Calculated volume per atom and density of crystals of three elements

The volume per atom and density of 20 crystals of three elements were calculated with PBEsol in VASP, and the results are collected in the following table. Of the quantities in the table, the mean atomic mass alone is fixed by the formula and is not a calculated result.

| crystal | structure | volume per atom (Å³) | mean atomic mass (u) | density (g/cm³) |
|---|---|---|---|---|
| Ag2Au2Pt | P2/c | 16.31 | 161 | 16.4 |
| In3TlSb4 | P3m1 | 35.13 | 129 | 6.1 |
| Bi3As5Te6 | Pm | 28.29 | 126 | 7.4 |
| Cs5Cd2As3 | I4/mmm | 34.72 | 111 | 5.3 |
| ZnHg4S5 | I-4m2 | 24.14 | 103 | 7.1 |
| Ni2PtRu3 | Pmma | 12.73 | 103 | 13.4 |
| LaNbSe4 | I4_1/a | 27.51 | 91 | 5.5 |
| ZrHf2C3 | C2/m | 12.38 | 81 | 10.8 |
| PbZrO3 | P4mm | 14.42 | 69 | 8.0 |
| Cd5CoO6 | P3m1 | 15.42 | 60 | 6.4 |
| Sr6GaN5 | P6_3/mcm | 20.47 | 55 | 4.5 |
| Al4Ni5Cu3 | P3m1 | 11.56 | 49 | 7.1 |
| Al4CdNi | R-3m | 17.46 | 47 | 4.4 |
| Al4Ni3Cu | Cmmm | 12.00 | 43 | 6.0 |
| NbPS4 | I-4 | 24.36 | 42 | 2.9 |
| Si8GeSn | R3m | 21.61 | 42 | 3.2 |
| Sc5Sb2N7 | I-4m2 | 15.27 | 40 | 4.4 |
| ZrTi3Si8 | Cm | 14.58 | 38 | 4.4 |
| Y2Sc5N7 | C2/m | 12.09 | 36 | 4.9 |
| TiNbH4 | R-3m | 7.34 | 24 | 5.5 |

A higher density is, for most entries, accompanied by a higher mean atomic mass. Compared with Cs5Cd2As3, Al4Ni5Cu3 combines a higher density (7.1 g/cm³ versus 5.3 g/cm³) with a lower mean atomic mass (49 u versus 111 u), contrary to the tendency stated above. That Cs5Cd2As3 is less dense than Al4Ni5Cu3 while having heavier atoms is explained by the greater room its atoms occupy, with a volume per atom of 34.72 Å³ against 11.56 Å³. Density is mean atomic mass divided by volume per atom, so this is the whole explanation. A further deviation concerns ZrHf2C3. Its density is higher than that of In3TlSb4 (10.8 g/cm³ against 6.1 g/cm³), but its mean atomic mass is nevertheless lower, at 81 u compared with 129 u for In3TlSb4. Although the atoms of In3TlSb4 are heavier, it is the less dense of the two, because they take up more room: a volume per atom of 35.13 Å³ against 12.38 Å³ for ZrHf2C3. Since density is the mean atomic mass divided by the volume per atom, this accounts for the difference entirely. Ag2Au2Pt and NbPS4 mark the two ends of the density range, at 16.4 g/cm³ and 2.9 g/cm³ respectively.